# Calculated minimum direct gaps for crystals of two elements

This table holds the calculated minimum direct gaps of 7 crystals of two elements. The calculations were done in Quantum ESPRESSO 7.5 at the TPSS level. For the geometry, we used structures that had already been relaxed with r2SCAN. No calculation is involved in the mean atomic mass. It is fixed by the formula.

| crystal | structure | minimum direct gap (eV) | mean atomic mass (u) |
|---|---|---|---|
| B2O3 | Cmc2_1 | 9.22 | 14 |
| SiO2 | Cc | 6.24 | 20 |
| WO3 | P4/ncc | 1.25 | 58 |
| Cr2O3 | R-3c | 2.07 | 30 |
| LiF | CsCl type | 9.02 | 13 |
| BeF2 | P3_121 | 9.39 | 16 |
| BaH2 | Pnma | 3.68 | 46 |

- On the whole, a larger minimum direct gap tends to come with a lower mean atomic mass.
- This does not hold for BeF2 and LiF. The minimum direct gap of BeF2 is larger (9.39 eV against 9.02 eV), but its mean atomic mass of 16 u is higher than the 13 u of LiF.
- The minimum direct gap is largest for BeF2 (9.39 eV) and smallest for WO3 (1.25 eV).